The table below lists the Debye temperature, formation energy and elastic constant C11 of 9 crystals of three elements, which I calculated with SevenNet-0 in SevenNet.

| crystal | elastic Debye temperature (K) | formation energy (eV/atom) | C11 (GPa) |
|---|---|---|---|
| TaNbN2 (P-62m) | 545.99 | -1.0112 | 476.3 |
| NbCr2C3 (P-3m1) | 537.40 | -0.0938 | 444.7 |
| HfSi2C3 (P3m1) | 444.70 | -0.2017 | 320.1 |
| Zn4CuO5 (I-4m2) | 340.60 | -1.2469 | 189.2 |
| MnCr2As3 (P-3m1) | 295.42 | -0.2593 | 104.3 |
| ScAgS2 (P3m1) | 238.88 | -1.2310 | 89.3 |
| TiNb3Ru4 (P4/mmm) | 213.93 | -0.3550 | 247.8 |
| Hg2SeS (P-4m2) | 125.06 | -0.1654 | 63.4 |
| CsTlI3 (cubic perovskite) | 67.63 | -1.0068 | 17.5 |

- Of the crystals in the table, TaNbN2 has the highest Debye temperature (545.99 K) and CsTlI3 the lowest (67.63 K).
- Crystals with a higher Debye temperature tend to have a higher elastic constant C11 as well, although the trend is not without exceptions.
- This does not hold for MnCr2As3 and TiNb3Ru4. Although the Debye temperature of MnCr2As3 is higher (295.42 K compared with 213.93 K), its elastic constant C11 of 104.3 GPa is lower than the 247.8 GPa of TiNb3Ru4.
- Of the crystals in the table, 3 contain niobium. Their mean Debye temperature is 432.44 K, while that of the others is 252.05 K.